### Table: volume per atom and density of crystals of space group Pmmm

Below are 9 crystals of space group Pmmm. Their volume per atom and density come from calculations with PET-OMat-S, run in UPET. Unlike the other columns, the mean atomic mass was not computed. It is simply read off from the formula.

| crystal | volume per atom (Å³) | density (g/cm³) | mean atomic mass (u) |
|---|---|---|---|
| Ti2NbVO8 | 11.15 | 4.6 | 31 |
| Co3RuSi8 | 13.58 | 5.1 | 42 |
| YScIn2N4 | 13.16 | 6.6 | 52 |
| Ti3NbGe4 | 16.44 | 6.7 | 66 |
| TaNbCr4C6 | 9.73 | 7.9 | 46 |
| Ta2ZnSn | 18.16 | 12.5 | 136 |
| Ta2ZnGe | 16.47 | 12.6 | 125 |
| Fe2Ni3Au3 | 13.90 | 13.1 | 110 |
| Ta2ZnPb | 19.02 | 13.9 | 159 |

For most crystals here, the mean atomic mass and the volume per atom change in the same direction. A higher mean atomic mass usually comes with a larger volume per atom. Not every pair fits. Compare YScIn2N4 (mean atomic mass 52 u, volume per atom 13.16 Å³) with Co3RuSi8 (mean atomic mass 42 u, volume per atom 13.58 Å³). The mean atomic mass is higher for YScIn2N4, and yet the volume per atom is smaller.

Down the group, the volume per atom increases at every step: Ta2ZnGe 16.47 Å³, Ta2ZnSn 18.16 Å³, Ta2ZnPb 19.02 Å³. The volume per atom is largest for Ta2ZnPb (19.02 Å³) and smallest for TaNbCr4C6 (9.73 Å³). Of the crystals in the table, 3 contain zinc. These have a mean volume per atom of 17.88 Å³. The other crystals have a mean of 12.99 Å³. Calculations of this kind do not show whether all of these crystals can be made. Some of them exist only on paper.